## Lattice parameter a, density of states near the Fermi level and density of crystals with the cubic perovskite structure

We calculated the lattice parameter a, density of states near the Fermi level and density of 13 crystals with the cubic perovskite structure at the MS2 level with VASP. The values are listed in the table below.

```
crystal  a (Å)  DOS within 0.2 eV of the Fermi level (states/eV per atom)  density (g/cm³)
SrRuS3   4.729                                                      0.583              4.5
AlGaO3   3.624                                                      0.395              5.0
SrRuSe3  4.930                                                      1.691              5.9
SrRuO3   3.947                                                      0.223              6.4
AlInO3   3.663                                                      0.202              6.4
BaCrO3   3.907                                                      0.703              6.6
BaNbO3   4.120                                                      0.253              6.6
BaFeO3   3.911                                                      0.224              6.7
BaMoO3   4.035                                                      0.383              7.1
YAlRh3   4.467                                                      0.861              7.9
BaPbO3   4.306                                                      0.158              8.2
YGaRh3   4.507                                                      0.926              8.5
BaWO3    4.034                                                      0.336              9.3
```

The values of density span the interval between 4.5 g/cm³, for SrRuS3, and 9.3 g/cm³, for BaWO3. Within this set, the lattice parameter a shows no systematic dependence on the density.

The 3 crystals that contain strontium have a mean density of 5.6 g/cm³, compared with 7.2 g/cm³ for the remainder. In the series SrRuO3 6.4 g/cm³, SrRuS3 4.5 g/cm³, SrRuSe3 5.9 g/cm³, only one element is replaced by members further down its group, but the density follows no uniform direction.